Mean nearest-neighbour distance, band gap and effective electron mass of crystals of space group C2 that contain sulfur

This table gives calculated values of the mean nearest-neighbour distance, band gap and effective electron mass for 14 crystals of space group C2 that contain sulfur, obtained with PBEsol in VASP.

| crystal | mean nearest-neighbour distance (Å) | band gap (eV) | electron mass (mₑ) |
|---|---|---|---|
| Cd6TeSe3S2 | 2.580 | 0.5 | 0.1 |
| Cu6HS2Cl | 1.939 | 0.4 | 0.3 |
| Lu4SO5 | 2.197 | 3.4 | 0.4 |
| AlGa3Ag4S8 | 2.333 | 1.1 | 0.2 |
| Zn6Te2Se3S | 2.424 | 1.1 | 0.1 |
| AlGaAg2Se2S2 | 2.364 | 1.1 | 0.1 |
| Ga2CuAgTe2S2 | 2.406 | 0.3 | 0.1 |
| In2CdSe2S2 | 2.522 | 1.1 | 0.1 |
| BeAg2SiS4 | 2.172 | 1.1 | 0.3 |
| BaSrC4S4N4 | 1.530 | 3.7 | 1.9 |
| ZnHgSiSe2S2 | 2.285 | 1.0 | 0.2 |
| TaNbAl2S8 | 2.267 | 1.5 | 0.7 |
| K2Hg3Si2S8 | 2.327 | 1.6 | 0.4 |
| CdAg2SiSe2S2 | 2.319 | 0.6 | 0.1 |

There is a general tendency for the band gap to be larger where the effective electron mass is larger. The tendency does not hold for Cu6HS2Cl and Zn6Te2Se3S. The effective electron mass of Cu6HS2Cl, 0.3 mₑ, is larger than that of Zn6Te2Se3S, 0.1 mₑ, but its band gap, 0.4 eV, is smaller than the 1.1 eV of Zn6Te2Se3S. The band gap ranges from 0.3 eV for Ga2CuAgTe2S2 to 3.7 eV for BaSrC4S4N4.